Computed values: electron affinity, band gap and ionisation energy of films with (10-10) faces

The table covers 9 films with (10-10) faces. Its columns give the electron affinity, band gap and ionisation energy, computed with PBE+D3(BJ) in VASP. The structures were relaxed beforehand with PBE.

```
crystal         crystal structure             film  electron affinity (eV)  band gap (eV)  ionisation energy (eV)
CdS(10-10)               wurtzite           14.6 Å                     4.6           1.36                     6.0
Si5SnC6(10-10)               P31m           14.3 Å                     4.1           1.74                     5.9
ZnO(10-10)               wurtzite            8.5 Å                     4.8           1.03                     5.8
GaN(10-10)               wurtzite            8.4 Å                     4.2           1.48                     5.7
MgZnO2(10-10)                R-3m            3.5 Å                     4.1           1.38                     5.4
AlAs(10-10)              wurtzite           14.0 Å                     3.8           1.48                     5.3
GaP(10-10)               wurtzite           16.8 Å                     3.8           1.40                     5.2
SiC(10-10)               wurtzite  5.4 Å, H-capped                     1.6           3.45                     5.1
AlN(10-10)               P6_3/mmc           14.3 Å                     2.9           1.76                     4.6
```

The electron affinity ranges from 1.6 eV for SiC(10-10) to 4.8 eV for ZnO(10-10). On the whole, a crystal with a larger electron affinity also has a higher ionisation energy. This is a tendency, not a law. GaN(10-10) is an exception. Its electron affinity is larger than that of Si5SnC6(10-10) (4.2 eV against 4.1 eV). Yet its ionisation energy is lower: 5.7 eV against 5.9 eV.